Calculated density and volume per atom of crystals of space group Pmmm

The table below holds 17 crystals of space group Pmmm. Its columns give the density and volume per atom. The values come from calculations with PBE in VASP.

| crystal | density (g/cm³) | volume per atom (Å³) |
|---|---|---|
| CsNaCd8Sb6 | 5.8 | 32.03 |
| Zn2NiPt | 11.9 | 13.43 |
| AgGeB4 | 5.8 | 10.60 |
| MnFe2Co2Ni7 | 8.6 | 11.19 |
| MgZnCd2O4 | 6.5 | 12.09 |
| ZrHf3C3N | 11.3 | 12.46 |
| Zr2SiGeO8 | 5.2 | 11.01 |
| CaZrIn10Rh2 | 7.7 | 23.01 |
| HfTiNb2Si4 | 6.8 | 16.05 |
| HfSi2SnS8 | 4.0 | 20.93 |
| RuWO4 | 8.7 | 11.09 |
| Ti4Al7Pt | 5.0 | 15.79 |
| ScNbB4 | 5.3 | 9.49 |
| Ti2V2Si3Ge | 5.2 | 14.23 |
| HfTiWMoO8 | 7.5 | 11.71 |
| HfTi2VSi4 | 6.1 | 14.96 |
| Ti3NbSi4 | 4.8 | 14.98 |

Of all crystals in the table, Zn2NiPt has the highest density, at 11.9 g/cm³. The lowest density belongs to HfSi2SnS8, at 4.0 g/cm³. The density and the volume per atom show no clear relation in this table.

Density is the mean atomic mass divided by the volume per atom. With mass in u and volume in Å³, multiply by 1.6605 to get g/cm³. Split the table into two groups. The 6 crystals that contain silicon average 5.3 g/cm³ in density. The rest average 7.6 g/cm³.